# Single layers that contain oxygen: band gap, effective electron mass and ionisation energy

The table below lists 6 single layers that contain oxygen with their band gap, effective electron mass and ionisation energy, all calculated with PBE in GPAW.

| crystal | band gap (eV) | electron mass (mₑ) | ionisation energy (eV) |
|---|---|---|---|
| CuAuBr2O4 | 0.74 | 1.369 | 6.5 |
| CuAuCl2O4 | 0.88 | 1.350 | 6.8 |
| CuAuO4F2 | 1.11 | 3.416 | 7.0 |
| Pb4SO3 | 1.52 | 0.395 | 4.2 |
| PtO2 | 1.66 | 1.563 | 7.0 |
| CaZnH4O4 | 2.88 | 0.614 | 4.4 |

Of all the crystals listed, CuAuO4F2 has the largest effective electron mass at 3.416 mₑ, while Pb4SO3 has the smallest at 0.395 mₑ. As a rule of thumb for this table, the higher the ionisation energy, the larger the effective electron mass, although the trend is not strict. For CuAuCl2O4 against CuAuBr2O4 it works the other way: the higher ionisation energy belongs to CuAuCl2O4 (6.8 eV against 6.5 eV), but the effective electron mass of CuAuCl2O4 is smaller (1.350 mₑ against 1.369 mₑ).